This report covers 14 films with (11-20) faces. Their electron affinity and mean nearest-neighbour distance were obtained from r2SCAN calculations carried out in VASP and are given in the following table.

| crystal | crystal structure | film | electron affinity (eV) | mean nearest-neighbour distance (Å) |
|---|---|---|---|---|
| LiBC(11-20) | P6_3/mmc | 6.9 Å | 3.2 | 1.728 |
| LaCuO2(11-20) | R-3m | 3.9 Å | 1.5 | 1.896 |
| V2SiS2N2(11-20) | P-6m2 | 7.5 Å | 5.5 | 1.966 |
| ScInO3(11-20) | R3m | 3.4 Å | 3.3 | 2.022 |
| Sc3AlN4(11-20) | R-3m | 4.7 Å | 3.2 | 2.062 |
| Si3Ge4C(11-20) | P3m1 | 7.5 Å | 4.6 | 2.197 |
| ZnHgS2(11-20) | R3m | 7.9 Å | 4.4 | 2.341 |
| Cd2HgS3(11-20) | P3m1 | 8.3 Å | 4.4 | 2.486 |
| LaSeF(11-20) | P6_3/mmc | 4.2 Å | 3.9 | 2.542 |
| NaYS2(11-20) | R-3m | 3.9 Å | 2.3 | 2.607 |
| Zn2HgTe3(11-20) | P3m1 | 6.6 Å | 3.7 | 2.637 |
| KInS2(11-20) | R-3m | 5.9 Å | 2.6 | 2.663 |
| Sn2Pb3Se4S(11-20) | R3m | 6.4 Å | 3.9 | 2.690 |
| HgCdTe2(11-20) | R3m | 4.7 Å | 3.5 | 2.763 |

The electron affinity ranges from 1.5 eV for LaCuO2(11-20) to 5.5 eV for V2SiS2N2(11-20). A comparison of electron affinity and mean nearest-neighbour distance across the table reveals no clear trend.